Gap between filled and empty levels and defect formation energy of point defects in crystals that contain silicon

The table lists gap between filled and empty levels and defect formation energy for 13 point defects in crystals that contain silicon. All values were calculated with PBE in VASP.

\begin{tabular}{lrrrr}
\hline
crystal & crystal structure & defect & gap between filled and empty levels (eV) & defect formation energy (eV) \\
\hline
SiGeO4 & Cmmm & O interstitial, cell of 25 atoms & 2.67 & 3.89 \\
ScInSiGeO7 & P1 & O interstitial, cell of 34 atoms & 2.64 & 1.54 \\
SiGeSnN4 & Pm & Si-on-Ge antisite (site 2 of 2), cell of 28 atoms & 1.57 & -2.33 \\
SiSn3O8 & R-3 & O vacancy (next to 3 Sn), cell of 23 atoms & 1.08 & 2.96 \\
SiC & P3m1 & Si vacancy (site 3 of 5), cell of 39 atoms & 0.38 & 6.76 \\
Si3Sn & P3m1 & Si-on-Sn antisite, cell of 36 atoms & 0.12 & -0.69 \\
HfTi2Si3C6 & P31m & Si vacancy, cell of 35 atoms & 0.09 & 6.72 \\
Ge2SiN4 & Pm & Ge vacancy (site 1 of 4), cell of 41 atoms & 0.07 & 8.76 \\
Si & P6\_3/mmc & H interstitial, cell of 37 atoms & 0.00 & 1.52 \\
Si3GeSn2N8 & Imm2 & F interstitial, cell of 29 atoms & 0.00 & 0.14 \\
Si11Ge & Pmm2 & H interstitial, cell of 25 atoms & 0.00 & 1.42 \\
Hf4Ni4Si3Ge & P-43m & Ge interstitial, cell of 25 atoms & 0.00 & 3.34 \\
Si2Ge & C2/m & Si vacancy (site 3 of 4), cell of 23 atoms & 0.00 & 2.28 \\
\hline
\end{tabular}

The O interstitial in ScInSiGeO7 and the H interstitial in Si have nearly the same defect formation energy: 1.54 eV and 1.52 eV. Their gaps between filled and empty levels differ clearly: 2.64 eV and 0.00 eV. No clear trend links the defect formation energy to the gap between filled and empty levels here. A mean gap between filled and empty levels of 2.13 eV holds for the 3 crystals that contain oxygen. The remaining ones average 0.22 eV. The defect energies are for neutral defects. Atoms are exchanged with the pure elements.